## Electron affinity, ionisation energy and band gap for a set of films with (11-20) faces

Using SIESTA at the vdW-DF-cx level, we obtained the electron affinity, ionisation energy and band gap of 12 films with (11-20) faces, as listed below. The crystal structures used here had previously been relaxed with PBE.

| crystal | crystal structure | film | electron affinity (eV) | ionisation energy (eV) | band gap (eV) |
|---|---|---|---|---|---|
| GaInN2(11-20) | R3m | 10.2 Å | 4.6 | 5.24 | 0.658 |
| CdHgSeS(11-20) | P3m1 | 8.6 Å | 4.5 | 5.84 | 1.377 |
| ZnSiN2(11-20) | R3m | 9.2 Å | 4.1 | 5.35 | 1.204 |
| Ga2InAs3(11-20) | P3m1 | 8.3 Å | 3.9 | 4.96 | 1.056 |
| Zn2CdHgS4(11-20) | P3m1 | 6.0 Å | 3.8 | 5.93 | 2.163 |
| Al4SiC2(11-20) | R-3m | 3.6 Å | 3.6 | 4.35 | 0.696 |
| Ga3AsP2(11-20) | P3m1 | 3.9 Å | 3.5 | 5.37 | 1.891 |
| MgZn2Te3(11-20) | P3m1 | 6.7 Å | 3.2 | 5.36 | 2.179 |
| AlN(11-20) | wurtzite | 6.3 Å | 3.1 | 5.89 | 2.806 |
| AlBN2(11-20) | P3m1 | 5.7 Å | 3.0 | 5.36 | 2.399 |
| ZnBe3Te2S2(11-20) | R3m | 3.8 Å | 2.8 | 6.09 | 3.275 |
| CsRbICl(11-20) | R3m | 10.2 Å | 1.1 | 4.91 | 3.791 |

Crystals with a larger band gap tend to have a smaller electron affinity. For CdHgSeS(11-20) and Al4SiC2(11-20), the trend does not hold: the band gap is 1.377 eV for CdHgSeS(11-20) and 0.696 eV for Al4SiC2(11-20), whereas the electron affinity is 4.5 eV and 3.6 eV, respectively, so the electron affinity of CdHgSeS(11-20) is larger. GaInN2(11-20) shows the largest electron affinity in the set, 4.6 eV, and CsRbICl(11-20) the smallest, 1.1 eV.